This table holds elastic constant C13, basal-plane product of resistivity and mean free path and bulk modulus of 11 crystals of space group I4/mmm. None of it is measured. I calculated everything with PBEsol in VASP.

```json
[
  {"crystal": "HfNb2N3", "C13 (GPa)": 120.02, "basal-plane product of resistivity and mean free path (×10⁻¹⁶ Ω m²)": 4.80, "bulk modulus (GPa)": 301.6},
  {"crystal": "Ti2MoN3", "C13 (GPa)": 140.77, "basal-plane product of resistivity and mean free path (×10⁻¹⁶ Ω m²)": 4.85, "bulk modulus (GPa)": 320.8},
  {"crystal": "Hf2Au", "C13 (GPa)": 125.02, "basal-plane product of resistivity and mean free path (×10⁻¹⁶ Ω m²)": 18.84, "bulk modulus (GPa)": 147.9},
  {"crystal": "HfAu2", "C13 (GPa)": 137.39, "basal-plane product of resistivity and mean free path (×10⁻¹⁶ Ω m²)": 19.50, "bulk modulus (GPa)": 178.7},
  {"crystal": "Zr2HfN3", "C13 (GPa)": 111.77, "basal-plane product of resistivity and mean free path (×10⁻¹⁶ Ω m²)": 6.83, "bulk modulus (GPa)": 275.5},
  {"crystal": "LaPd2Ge2", "C13 (GPa)": 99.89, "basal-plane product of resistivity and mean free path (×10⁻¹⁶ Ω m²)": 14.92, "bulk modulus (GPa)": 118.6},
  {"crystal": "CaNi2P2", "C13 (GPa)": 85.38, "basal-plane product of resistivity and mean free path (×10⁻¹⁶ Ω m²)": 13.56, "bulk modulus (GPa)": 131.5},
  {"crystal": "LaNi2P2", "C13 (GPa)": 96.68, "basal-plane product of resistivity and mean free path (×10⁻¹⁶ Ω m²)": 16.64, "bulk modulus (GPa)": 138.9},
  {"crystal": "AlAu2", "C13 (GPa)": 142.99, "basal-plane product of resistivity and mean free path (×10⁻¹⁶ Ω m²)": 9.90, "bulk modulus (GPa)": 155.3},
  {"crystal": "TaNi3", "C13 (GPa)": 186.65, "basal-plane product of resistivity and mean free path (×10⁻¹⁶ Ω m²)": 12.15, "bulk modulus (GPa)": 245.1},
  {"crystal": "TaW2", "C13 (GPa)": 192.46, "basal-plane product of resistivity and mean free path (×10⁻¹⁶ Ω m²)": 9.23, "bulk modulus (GPa)": 285.4}
]
```

Of all entries, HfAu2 has the largest basal-plane product of resistivity and mean free path (19.50 ×10⁻¹⁶ Ω m²) and HfNb2N3 the smallest (4.80 ×10⁻¹⁶ Ω m²). A higher bulk modulus tends to go with a smaller basal-plane product of resistivity and mean free path, though not in every case. Compare HfAu2 and CaNi2P2. The bulk modulus of HfAu2 is higher (178.7 GPa against 131.5 GPa), but its basal-plane product of resistivity and mean free path, 19.50 ×10⁻¹⁶ Ω m², is larger than that of CaNi2P2, 13.56 ×10⁻¹⁶ Ω m².